Here are 12 crystals of space group I-4m2 with their lattice parameter a and transverse speed of sound. The values were calculated with GFN1-xTB, using tblite.

```
crystal     a (Å)  transverse speed of sound (km/s)
Si4PbC5    3.2399                               4.7
AlGa2AsP2  4.0019                               3.1
Si2Sn      4.1288                               2.8
Al2InAsP2  4.0583                               2.7
Si2GeSn3   4.3285                               2.1
Si3Ge5Sn2  4.1434                               2.5
Ga3As2P    4.0522                               2.6
B5SbAs2P2  3.3414                               4.9
Si4GeC5    3.1885                               6.1
Si5Sn      4.0332                               3.4
AlGa4As4N  3.9400                               2.5
Si4GeSn    4.0870                               3.0
```

The transverse speed of sound and the lattice parameter a mostly move in opposite directions here, with a higher transverse speed of sound usually meaning a smaller lattice parameter a. The tendency does not hold for Si4GeSn and AlGa4As4N. Although Si4GeSn has a higher transverse speed of sound (3.0 km/s against 2.5 km/s), its lattice parameter a (4.0870 Å) is larger than that of AlGa4As4N (3.9400 Å). Of the crystals in the table, Si4GeC5 has the highest transverse speed of sound (6.1 km/s) and Si2GeSn3 the lowest transverse speed of sound (2.1 km/s).